Calculated minimum optical phonon frequency and mean nearest-neighbour distance are tabulated for 16 crystals of space group R3m. Calculations were done with PET-OMat-S in UPET 0.3.1.

| crystal | min. optical phonon at Γ (cm⁻¹) | mean nearest-neighbour distance (Å) |
|---|---|---|
| AlGa4Sb3As2 | 32.74 | 2.571 |
| Mg2Be2TeSe3 | 37.02 | 2.400 |
| In5As4P | 32.04 | 2.649 |
| Ti4AlCN4 | 108.43 | 2.113 |
| MnCrCd2Pt2 | 41.51 | 2.728 |
| MgHg4SeS4 | 20.42 | 2.570 |
| Hg4SnTeSe4 | -61.44 | 2.913 |
| Co3Ni3Ru | 65.90 | 2.482 |
| Al4GaN5 | 111.92 | 1.909 |
| Al7As6P | 41.33 | 2.459 |
| Co3Ni3Pt | 51.10 | 2.489 |
| Zn2AuPdGe2 | 32.69 | 2.592 |
| Al6InSb7 | 25.05 | 2.705 |
| MnCdS2 | 48.33 | 2.456 |
| Ag3Au3Sb2 | -36.79 | 2.921 |
| InGaZnO4 | 85.97 | 2.012 |

Of all entries, Ag3Au3Sb2 has the largest mean nearest-neighbour distance (2.921 Å) and Al4GaN5 the smallest (1.909 Å). A larger mean nearest-neighbour distance mostly goes with a lower minimum optical phonon frequency here. Compare MnCrCd2Pt2 (mean nearest-neighbour distance 2.728 Å, minimum optical phonon frequency 41.51 cm⁻¹) with MgHg4SeS4 (mean nearest-neighbour distance 2.570 Å, minimum optical phonon frequency 20.42 cm⁻¹). MnCrCd2Pt2 has the larger mean nearest-neighbour distance, yet the higher minimum optical phonon frequency.

In the phonon table, an imaginary frequency is listed as a negative value. Such a mode means that the structure is unstable as given. It is not shown by calculations of this kind that all these crystals can be made. Some have only been described on paper.